## Table of gap between filled and empty levels and maximum shift of a host atom for oxygen interstitials

My calculations with PBEsol in the unnamed code gave the gap between filled and empty levels and maximum shift of a host atom of the 11 oxygen interstitials shown in the table.

\begin{tabular}{lrrrr}
\hline
crystal & crystal structure & defect & gap between filled and empty levels (eV) & max. shift of a host atom (Å) \\
\hline
Th2SiGeO8 & I-4m2 & O interstitial, cell of 49 atoms & 4.21 & 0.97 \\
CsRbO2 & Imm2 & O interstitial, cell of 33 atoms & 1.90 & 0.82 \\
ZrHfO4 & P-4m2 & O interstitial, cell of 49 atoms & 4.21 & 0.75 \\
MgNiO3 & R-3 & O interstitial, cell of 41 atoms & 1.04 & 0.75 \\
Rb2IBrO6 & R3m & O interstitial, cell of 31 atoms & 1.28 & 0.74 \\
MoO3 & P2\_1/c & O interstitial, cell of 33 atoms & 0.81 & 0.69 \\
Ba2CoO4 & Pnma & O interstitial, cell of 29 atoms & 0.13 & 0.66 \\
Sc2Ga5InN8 & P-42m & O interstitial, cell of 33 atoms & 1.58 & 0.62 \\
ScAlIn3N5 & R3m & O interstitial, cell of 31 atoms & 0.58 & 0.60 \\
ScInN2 & P4/mmm & O interstitial, cell of 33 atoms & 0.65 & 0.52 \\
TiPtGe & R3m & O interstitial, −0.5\% biaxial strain in the (111) plane, cell of 25 atoms & 0.62 & 0.49 \\
\hline
\end{tabular}

At the top of the range for maximum shift of a host atom is the O interstitial in Th2SiGeO8 with 0.97 Å, and at the bottom is the O interstitial in TiPtGe with 0.49 Å. In general I found that a larger maximum shift of a host atom goes together with a larger gap between filled and empty levels, but not in every case. I noticed at least one case that does not fit. With 0.66 Å, the maximum shift of a host atom of the O interstitial in Ba2CoO4 is larger than the 0.52 Å of the O interstitial in ScInN2, but the gap between filled and empty levels of the O interstitial in Ba2CoO4 is smaller, at 0.13 eV against 0.65 eV.